Calculated mean nearest-neighbour distance and density of elemental crystals

The table below gives the mean nearest-neighbour distance and density of 10 elemental crystals, all calculated with r2SCAN in VASP.

```
crystal	structure	mean nearest-neighbour distance (Å)	density (g/cm³)
Ag	bcc	2.8293	10.27
Te	R-3	2.8421	5.75
Sn	R-3	2.8681	6.26
Hf	Ibam	2.9865	13.24
Hf	hcp	3.1191	13.33
In	bcc	3.2647	7.12
Sn	bcc	3.2700	7.32
In	hcp	3.3397	7.20
Tm	hcp	3.5862	8.52
Ca	fcc	3.9424	1.54
```

Across the table, the density does not follow the mean nearest-neighbour distance in any evident way. At one end of the range stands Ca, with a mean nearest-neighbour distance of 3.9424 Å. At the other stands Ag, with 2.8293 Å.